### Table of density and volume per atom for crystals that contain gold

For 11 crystals that contain gold, the density and volume per atom were calculated with r2SCAN in the unnamed code and are given in the table. The mean atomic mass is not a calculated result. It follows from the formula.

| crystal | density (g/cm³) | mean atomic mass (u) | volume per atom (Å³) |
|---|---|---|---|
| Al8Ag3Au4Pt (P1) | 9.4 | 95.15 | 16.87 |
| Al4AgAu2Pt (P2_1) | 9.9 | 100.60 | 16.81 |
| LiCdAuSn (F-43m) | 9.4 | 108.76 | 19.20 |
| Cd3Ni3Au2 (Pmmm) | 12.2 | 113.41 | 15.48 |
| Ag5AuSn2 (Pmm2) | 10.7 | 121.72 | 18.84 |
| NiCuAu2Sn4 (C2/m) | 10.3 | 123.88 | 20.06 |
| TlAu7O4 (C2/m) | 12.0 | 137.26 | 19.01 |
| ZrHfIn3Au3 (Fmm2) | 12.6 | 150.64 | 19.91 |
| Nb2Au3 (I4/mmm) | 14.8 | 155.34 | 17.43 |
| InAu4Sn2Sb (I4/mmm) | 11.4 | 157.73 | 23.01 |
| AgAu3 (Cu3Au type) | 16.7 | 174.69 | 17.41 |

The mean atomic mass hardly separates Nb2Au3 (155.34 u) from InAu4Sn2Sb (157.73 u). Their density does: 14.8 g/cm³ against 11.4 g/cm³. Where the mean atomic mass is higher, the density is mostly higher too. An exception: NiCuAu2Sn4, with mean atomic mass 123.88 u, has a density of 10.3 g/cm³, while Cd3Ni3Au2, with mean atomic mass 113.41 u, has 12.2 g/cm³. So NiCuAu2Sn4 has the higher mean atomic mass, but its density is lower. The volume per atom of NiCuAu2Sn4 is 20.06 Å³, that of Cd3Ni3Au2 only 15.48 Å³. This outweighs the heavier atoms of NiCuAu2Sn4, which is therefore the less dense crystal. For the 4 crystals that contain tin, the mean density is 10.4 g/cm³, against 12.5 g/cm³ for the others.